My calculations with PBE in GPAW 26.7.0 gave the maximum atomic spin moment, density of states near the Fermi level and work function of the 7 films with (100) faces shown in the table.

\begin{tabular}{lrrrrr}
\hline
crystal & crystal structure & film & max. spin moment of an atom (μB) & DOS within 0.2 eV of the Fermi level (states/eV per atom) & work function (eV) \\
\hline
Ni5Pt(100) & Cmmm & 3.6 Å & 0.841 & 1.614 & 5.1 \\
FeNi(100) & P4/nmm & 6.2 Å & 2.847 & 1.093 & 4.3 \\
Al2GaCo3(100) & – & 8 Å, Ga at the surface & 1.274 & 1.047 & 4.4 \\
LiCdFe2As2(100) & – & 8 Å, Cd at the surface & 2.128 & 0.659 & 4.4 \\
BaMnCoAs2(100) & I-4m2 & 6.0 Å & 3.346 & 0.637 & 3.1 \\
Co2PdRuSi4(100) & – & 9 Å, Pd at the surface & 0.501 & 0.618 & 4.6 \\
NaFeAs(100) & – & 8 Å, As at the surface & 1.962 & 0.511 & 3.2 \\
\hline
\end{tabular}

There is a rough trend in the table. The crystals with a larger work function usually have a smaller maximum atomic spin moment. An example that breaks the pattern is Ni5Pt(100) compared with Co2PdRuSi4(100). Its work function (5.1 eV) is larger than that of Co2PdRuSi4(100) (4.6 eV), and still its maximum atomic spin moment (0.841 μB) is larger than the 0.501 μB of Co2PdRuSi4(100). At the top of the range for maximum atomic spin moment is BaMnCoAs2(100) with 3.346 μB, and at the bottom is Co2PdRuSi4(100) with 0.501 μB.